**Minimum direct gap and electron affinity for a set of films with (110) faces**

Each of the 14 films with (110) faces below was calculated with LAK in VASP, and the table gives the resulting minimum direct gap and electron affinity. All structures used here come from an earlier relaxation with PBEsol.

| crystal | crystal structure | film | minimum direct gap (eV) | electron affinity (eV) |
|---|---|---|---|---|
| Pb2SeS(110) | P4mm | 18.4 Å | 1.37 | 3.134 |
| SnSe(110) | – | 8 Å, Se at the surface | 1.03 | 3.611 |
| MgO(110) | rock salt | 13.4 Å | 2.56 | 2.357 |
| YSc4N5(110) | I4/m | 10.2 Å | 1.11 | 3.106 |
| AlSb(110) | zinc blende | 15.2 Å | 1.65 | 4.089 |
| PbSnS2(110) | P4/mmm | 5.9 Å | 1.92 | 2.665 |
| NaCl(110) | rock salt | 4.0 Å | 5.25 | 1.684 |
| HgSe(110) | – | 9 Å, Se at the surface | 0.87 | 4.615 |
| KH(110) | rock salt | 7.9 Å | 3.45 | 0.657 |
| ZrSiO4(110) | I4_1/amd | 9.4 Å | 4.91 | 3.407 |
| YAl2N3(110) | Cmc2_1 | 15.0 Å | 2.35 | 1.581 |
| CaTe(110) | rock salt | 8.9 Å | 2.17 | 2.565 |
| SnS(110) | rock salt | 8.1 Å | 1.29 | 3.439 |
| SiGe(110) | zinc blende | 3.9 Å, H-capped | 2.71 | 2.528 |

The largest minimum direct gap in the set belongs to NaCl(110) at 5.25 eV, the smallest to HgSe(110) at 0.87 eV. In most cases a crystal whose minimum direct gap is larger than another's has an electron affinity that is smaller. Compare ZrSiO4(110) and YAl2N3(110): the minimum direct gap is 4.91 eV for ZrSiO4(110) and 2.35 eV for YAl2N3(110), while the electron affinity is 3.407 eV and 1.581 eV. So here the larger minimum direct gap goes with the larger electron affinity. The 3 crystals that contain selenium have a mean minimum direct gap of 1.09 eV, the others one of 2.67 eV.